The table lists the surface energy, mean nearest-neighbour distance and work function of 12 films with (001) faces that contain antimony, calculated with PBEsol in the unnamed code.

\begin{tabular}{lrrrrr}
\hline
crystal & crystal structure & film & surface energy (J/m²) & mean nearest-neighbour distance (Å) & work function (eV) \\
\hline
InAu3Sb2(001) & I4/mmm & 8.6 Å & 0.318 & 2.740 & 4.634 \\
AuSn2Sb2(001) & C2/c & 13.0 Å & 0.463 & 2.770 & 4.171 \\
InAu3BiSb(001) & P2\_1/m & 8.8 Å & 0.470 & 2.707 & 4.403 \\
AuSnSb(001) & P2\_13 & 10.0 Å & 0.508 & 2.692 & 4.311 \\
LaSb(001) & rock salt & 13.1 Å & 0.577 & 3.188 & 3.862 \\
NiSbS(001) & P2\_13 & 8.8 Å & 0.615 & 2.332 & 4.594 \\
NiSbSe(001) & P2\_13 & 12.1 Å & 0.639 & 2.433 & 4.646 \\
ThSb(001) & rock salt & 18.9 Å & 0.712 & 3.105 & 3.546 \\
RhSb2(001) & P2\_1/c & 6.0 Å & 0.754 & 2.567 & 4.294 \\
Ni3Sn2Sb2(001) & C2/m & 10.2 Å & 0.864 & 2.542 & 4.462 \\
PtSbAs(001) & P2\_13 & 15.6 Å & 1.066 & 2.521 & 4.905 \\
SbO2(001) & C2/c & 9.2 Å & 1.237 & 1.968 & 5.328 \\
\hline
\end{tabular}

Range of the work function: from 3.546 eV for ThSb(001) to 5.328 eV for SbO2(001). Crystals with a larger mean nearest-neighbour distance mostly have a smaller work function. An exception: the mean nearest-neighbour distance of InAu3Sb2(001) is larger than that of RhSb2(001) (2.740 Å against 2.567 Å), but its work function is larger (4.634 eV against 4.294 eV).